Using PBEsol as implemented in SIESTA 5.4.2, the work function and density of states near the Fermi level were calculated for 17 films that contain nickel. The results are shown below. The atomic positions and cell shapes come from an earlier relaxation with PBE.

| crystal | crystal structure | film | work function (eV) | DOS within 0.2 eV of the Fermi level (states/eV per atom) |
|---|---|---|---|---|
| Ni3Pt2(100) | C2/m | 11.2 Å | 5.121 | 1.65 |
| VNi2(010) | Immm | 7.1 Å | 4.127 | 1.31 |
| NiPt2Mo(100) | – | 9 Å, Ni at the surface | 4.838 | 1.18 |
| CoNiSi(110) | half-Heusler | 7.6 Å | 4.291 | 1.13 |
| Fe3Ni3Pt2(111) | – | 9 Å, Ni at the surface | 4.976 | 0.98 |
| Fe4Ni(010) | Fmmm | 8.0 Å | 4.557 | 0.96 |
| Al2CoNi(110) | P4/mmm | 4.1 Å | 4.671 | 0.82 |
| Al6Co5Ni5Cu4(110) | – | 10 Å, Cu at the surface | 4.656 | 0.76 |
| CoNiAs2(11-20) | P-3m1 | 7.2 Å | 4.871 | 0.64 |
| TiNiSi(100) | Pnma | 12.3 Å | 4.567 | 0.61 |
| LuNi2B2C(100) | I4/mmm | 5.2 Å | 3.970 | 0.57 |
| Ni2Ge(001) | Pnma | 14.6 Å | 4.394 | 0.54 |
| Ni3Se4(110) | C2/m | 6.9 Å | 4.901 | 0.54 |
| NiPtSi2(010) | Pmc2_1 | 17.6 Å | 4.624 | 0.44 |
| MnNiSb(110) | half-Heusler | 10.4 Å | 4.323 | 0.37 |
| Ni3Pd2PtSi3(010) | Amm2 | 10.6 Å | 4.694 | 0.34 |
| Ni2SiGe(110) | Pmm2 | 9.1 Å | 4.610 | 0.29 |

For this set, the work function and the density of states near the Fermi level appear to be unrelated.